This section reports the defect formation energy and maximum gap near the Fermi level of 8 germanium interstitials in crystals that contain germanium. The values were computed at the PBE level using VASP 6.6.1.

| crystal | crystal structure | defect | defect formation energy (eV) | max. gap near the Fermi level (eV) |
|---|---|---|---|---|
| Mg2SiGeO6 | R3 | Ge interstitial, cell of 41 atoms | 7.85 | 1.9 |
| Ge3N4 | I-43d | Ge interstitial, cell of 29 atoms | 7.79 | 0.8 |
| Si3Ge3N8 | P-6 | Ge interstitial, cell of 29 atoms | 5.29 | 2.7 |
| Si7Ge | P-43m | Ge interstitial, cell of 33 atoms | 3.78 | 0.4 |
| Si5Ge | I-4m2 | Ge interstitial, cell of 31 atoms | 3.72 | 0.5 |
| In2Ge2O7 | C2/m | Ge interstitial, cell of 34 atoms | 2.87 | 1.4 |
| ZnGeAs2 | I-42d | Ge interstitial, cell of 33 atoms | 2.69 | 0.2 |
| SiGe3O8 | C2 | Ge interstitial, cell of 25 atoms | 1.89 | 2.6 |

The maximum gap near the Fermi level ranges from 0.2 eV for the Ge interstitial in ZnGeAs2 to 2.7 eV for the Ge interstitial in Si3Ge3N8. No clear trend connects the maximum gap near the Fermi level with the defect formation energy here. The 3 crystals that contain oxygen have a mean maximum gap near the Fermi level of 2.0 eV. For the others, the mean is 0.9 eV.

Each defect is neutral. The atoms added or removed are exchanged with the pure elements, and the energies refer to this.